## Results for crystals of space group Pmma that contain iridium: volume per atom, density and lattice parameter c

For 6 crystals of space group Pmma that contain iridium, we calculated the volume per atom, density and lattice parameter c with PET-OMat-S, using UPET. The results are collected in the following table.

```
crystal  volume per atom (Å³)  density (g/cm³)  c (Å)
Al2CoIr                13.199             9.60  5.139
HfIrSi2                16.004            11.07  4.860
NbIr                   16.331            14.50  4.926
IrMo                   14.957            16.00  4.837
RhIrW2                 15.058            18.27  4.848
IrW                    15.190            20.55  4.860
```

The largest volume per atom in the table belongs to NbIr, with 16.331 Å³, and the smallest to Al2CoIr, with 13.199 Å³. Knowing the density of a crystal here does not tell you much about its volume per atom. Density equals mean atomic mass over volume per atom. If the mass is given in u and the volume in Å³, a factor of 1.6605 converts the ratio to g/cm³.